**Minimum direct gap and ionisation energy of films that contain tellurium**

Using CP2K and PBE+D3, we calculated the minimum direct gap and ionisation energy of 7 films that contain tellurium, and the table that follows lists them for each crystal. The crystal structures used here had been relaxed beforehand with PBEsol.

\begin{tabular}{lrrrr}
\hline
crystal & crystal structure & film & minimum direct gap (eV) & ionisation energy (eV) \\
\hline
ZnHg2Te2S(010) & Imm2 & 4.4 Å & 1.08 & 4.48 \\
HgTe(100) & zinc blende & 11.5 Å & 0.70 & 4.78 \\
CdHgTeSe(11-20) & R3m & 4.5 Å & 1.65 & 5.24 \\
Zn3Cd2Te2S3(11-20) & R3m & 8.2 Å & 1.63 & 5.37 \\
Cd2TeSe(11-20) & R3m & 6.7 Å & 1.52 & 5.39 \\
Zn2Cd2TeSe3(010) & Cm & 8.4 Å & 1.66 & 5.53 \\
Mg2Zn2TeSe3(11-20) & – & 8 Å, Te at the surface & 2.21 & 5.81 \\
\hline
\end{tabular}

If you plot the minimum direct gap against the ionisation energy, most points follow a rising trend, so a higher ionisation energy usually means a larger minimum direct gap. You can see an exception in Cd2TeSe(11-20) and CdHgTeSe(11-20): Cd2TeSe(11-20) has the higher ionisation energy of the two, 5.39 eV compared with 5.24 eV, and still its minimum direct gap (1.52 eV) is smaller than that of CdHgTeSe(11-20) (1.65 eV).